**A comparison of volume per atom and density for crystals of space group Pm-3m**

In the following table I have gathered the volume per atom and density of 12 crystals of space group Pm-3m, which were obtained from RPBE calculations carried out in the unnamed code. The column for mean atomic mass follows from the formula alone and is therefore not a calculated result.

```json
[
  {"crystal": "Ir", "mean atomic mass (u)": 192.22, "volume per atom (Å³)": 17.28, "density (g/cm³)": 18.48},
  {"crystal": "Hf", "mean atomic mass (u)": 178.49, "volume per atom (Å³)": 25.65, "density (g/cm³)": 11.56},
  {"crystal": "Lu", "mean atomic mass (u)": 174.97, "volume per atom (Å³)": 34.93, "density (g/cm³)": 8.32},
  {"crystal": "Ba", "mean atomic mass (u)": 137.33, "volume per atom (Å³)": 67.50, "density (g/cm³)": 3.38},
  {"crystal": "Cs", "mean atomic mass (u)": 132.91, "volume per atom (Å³)": 148.69, "density (g/cm³)": 1.48},
  {"crystal": "Y", "mean atomic mass (u)": 88.91, "volume per atom (Å³)": 36.74, "density (g/cm³)": 4.02},
  {"crystal": "Rb", "mean atomic mass (u)": 85.47, "volume per atom (Å³)": 109.26, "density (g/cm³)": 1.30},
  {"crystal": "Ga", "mean atomic mass (u)": 69.72, "volume per atom (Å³)": 21.08, "density (g/cm³)": 5.49},
  {"crystal": "V", "mean atomic mass (u)": 50.94, "volume per atom (Å³)": 15.07, "density (g/cm³)": 5.61},
  {"crystal": "K", "mean atomic mass (u)": 39.10, "volume per atom (Å³)": 89.93, "density (g/cm³)": 0.72},
  {"crystal": "Si", "mean atomic mass (u)": 28.09, "volume per atom (Å³)": 16.42, "density (g/cm³)": 2.84},
  {"crystal": "Na", "mean atomic mass (u)": 22.99, "volume per atom (Å³)": 42.47, "density (g/cm³)": 0.90}
]
```

Of all the crystals in the table, Cs has the largest volume per atom at 148.69 Å³, while V has the smallest volume per atom at 15.07 Å³. In most cases, the crystals with a higher density are the ones whose volume per atom is smaller, so the two properties tend to change in opposite directions. When Lu and Si are compared, the tendency is reversed: Lu has the higher density, 8.32 g/cm³ against 2.84 g/cm³, yet its volume per atom is larger, 34.93 Å³ against 16.42 Å³. Density is the mean atomic mass divided by the volume per atom, so a larger volume per atom can be offset by heavier atoms. This is what happens for Lu: its average atomic mass is 174.97 u, compared with 28.09 u for Si, which makes it the denser of the two even though its atoms take up more room.